Work function and density of states near the Fermi level of films that contain zinc

The table lists work function and density of states near the Fermi level for 9 films that contain zinc. All values were calculated at the PBE level with Quantum ESPRESSO. Structure relaxation was done separately, with PBEsol.

```
crystal,crystal structure,film,work function (eV),DOS within 0.2 eV of the Fermi level (states/eV per atom)
Sc2ZnPt(110),Heusler,9.3 Å,3.7,0.8
ScZn2Ag3(110),–,"7 Å, Zn at the surface",4.1,0.6
ZnNiSn2(10-10),–,"7 Å, Sn at the surface",4.2,0.6
ZnCu2(100),I4/mmm,6.6 Å,4.2,0.4
Zn4Ni3Ag(010),Cmmm,18.0 Å,4.4,0.4
ZnAg3(111),Cu3Au type,11.5 Å,4.5,0.3
Ti2ZnPd(110),P4/mmm,9.0 Å,4.5,1.5
ZnNiTe2(10-10),P-3m1,14.6 Å,4.7,0.6
ZnCo2Ge(110),Heusler,6.0 Å,4.8,0.9
```

The highest density of states near the Fermi level in the table belongs to Ti2ZnPd(110), at 1.5 states/eV per atom. The lowest belongs to ZnAg3(111), at 0.3 states/eV per atom. Sorting by density of states near the Fermi level does not bring any clear order into the work function.